This table collects PET-OMAD-S results for the mean nearest-neighbour distance, Young's modulus and transverse speed of sound of 13 crystals that contain molybdenum. I performed the calculations with UPET.

| crystal | structure | mean nearest-neighbour distance (Å) | Young's modulus (GPa) | transverse speed of sound (km/s) |
|---|---|---|---|---|
| Mg2WMoH4O10 | P1 | 1.54 | 74.10 | 2.7 |
| Zn3MoN4 | Pmc2_1 | 1.87 | 130.37 | 2.9 |
| TiMoSiGe | P3m1 | 2.55 | 174.24 | 3.2 |
| MoTe3O12 | R-3 | 1.95 | 196.14 | 3.9 |
| Ta3MoS6 | R3 | 2.42 | 203.87 | 3.1 |
| HfNb2MoAs4 | Pmm2 | 2.60 | 224.84 | 3.1 |
| NbMoSi | Fmmm | 2.56 | 248.00 | 3.5 |
| AlMo3C2 | P6_3/mmc | 2.22 | 265.30 | 3.6 |
| W2MoO9 | Cmmm | 1.90 | 268.45 | 4.4 |
| MgMoN2 | P3m1 | 2.11 | 289.74 | 4.2 |
| MoO3 | ReO3 type | 1.90 | 293.43 | 5.1 |
| Mo6SiGe | Pm-3 | 2.50 | 328.07 | 3.7 |
| WMo2N3 | Cm | 2.15 | 515.88 | 4.2 |

As a rule, though not without exceptions, the crystals with a higher Young's modulus are also those whose transverse speed of sound is higher. Compare NbMoSi and MoTe3O12. The Young's modulus of NbMoSi is higher (248.00 GPa against 196.14 GPa), but its transverse speed of sound is lower (3.5 km/s against 3.9 km/s), contrary to the tendency.

Mo6SiGe is a further exception: its Young's modulus is higher than that of W2MoO9 (328.07 GPa against 268.45 GPa), yet its transverse speed of sound is lower than that of W2MoO9 (3.7 km/s against 4.4 km/s). WMo2N3 shows the highest Young's modulus in the table, 515.88 GPa, while Mg2WMoH4O10 shows the lowest, 74.10 GPa. Calculations of this type leave open whether each crystal can be made. Several of them are known only on paper.